Calculated formation energy, mean nearest-neighbour distance and density of crystals of space group P3m1

Below are the formation energy, mean nearest-neighbour distance and density of 9 crystals of space group P3m1. None of these numbers comes from experiment. They were all calculated in VASP at the r2SCAN+D3(BJ) level.

| crystal | formation energy (eV/atom) | mean nearest-neighbour distance (Å) | density (g/cm³) |
|---|---|---|---|
| Zr2TeSe3 | −1.2903 | 2.74 | 5.6 |
| AlB5P3N3 | −0.3389 | 1.73 | 3.1 |
| SiGe2C3 | 0.2137 | 1.81 | 5.0 |
| NbWSe2S2 | −0.9312 | 2.49 | 6.9 |
| InB5P3N3 | −0.2947 | 1.76 | 4.2 |
| GaB5P3N3 | −0.3218 | 1.74 | 3.7 |
| MoSnSeS3 | −0.5108 | 2.52 | 5.2 |
| HfTiTe2Se2 | −1.1587 | 2.68 | 6.7 |
| Ga4Au4Se7S | −0.1496 | 2.45 | 6.7 |

- In this set, SiGe2C3 has the highest formation energy: 0.2137 eV/atom. Zr2TeSe3 lies at the other end, with −1.2903 eV/atom.
- A rough rule holds in this set. A larger mean nearest-neighbour distance tends to come with a lower formation energy. Treat it as a tendency only.
- The trend does not hold for every pair. Compare SiGe2C3 with AlB5P3N3. The mean nearest-neighbour distance of SiGe2C3 is 1.81 Å, that of AlB5P3N3 is 1.73 Å. But the formation energy of SiGe2C3 is higher, at 0.2137 eV/atom against −0.3389 eV/atom.
- Another exception is Ga4Au4Se7S compared with GaB5P3N3. The mean nearest-neighbour distance of Ga4Au4Se7S is larger (2.45 Å vs. 1.74 Å). Its formation energy, however, is higher (−0.1496 eV/atom vs. −0.3218 eV/atom).
- Compare two groups. Group one: the 5 crystals that contain selenium, with a mean formation energy of −0.8081 eV/atom. Group two: the rest, with −0.1854 eV/atom.
- The values AlB5P3N3 −0.3389 eV/atom, GaB5P3N3 −0.3218 eV/atom, InB5P3N3 −0.2947 eV/atom form a clean series. Only one element changes, from group member to group member. The formation energy goes up at every step.